We run GPAW with PBEsol on 6 point defects in crystals that contain hafnium and report their calculated outward shift of the neighbours, defect formation energy, density of states near the Fermi level and maximum shift of a host atom in the table.

```
crystal  crystal structure                                                       defect  mean outward shift of neighbours (Å)  defect formation energy (eV)  DOS within 0.4 eV of the Fermi level (states/eV per atom)  max. shift of a host atom (Å)
HfTa4C5               C2/m                   Ta vacancy (site 2 of 2), cell of 29 atoms                                  0.07                           5.1                                                      0.252                            0.1
HfSi2                 Cmcm  Hf-on-Si antisite (next to 6 Hf and 2 Si), cell of 30 atoms                                  0.04                           3.3                                                      0.274                            0.2
MgHfB4                Pmmm                    B vacancy (site 1 of 2), cell of 23 atoms                                  0.16                           2.8                                                      0.237                            0.2
ScHfSi            P6_3/mmc                                 Sc vacancy, cell of 35 atoms                                 −0.16                           1.9                                                      0.843                            0.3
ScHf2C3              P-3m1                          Sc-on-Hf antisite, cell of 24 atoms                                  0.02                           1.6                                                      0.365                            0.0
HfAl3               I4/mmm                                 Hf vacancy, cell of 31 atoms                                 −0.05                           0.6                                                      0.304                            0.1
```

The table places the Ta vacancy in HfTa4C5 at the top in defect formation energy, with 5.1 eV, and the Hf vacancy in HfAl3 at the bottom, with 0.6 eV. A higher defect formation energy tends to go with a larger outward shift of the neighbours in this set. An exception is the Ta vacancy in HfTa4C5, whose defect formation energy of 5.1 eV is higher than that of the B vacancy in MgHfB4 (2.8 eV), while its outward shift of the neighbours, 0.07 Å, is smaller than that of the B vacancy in MgHfB4, 0.16 Å.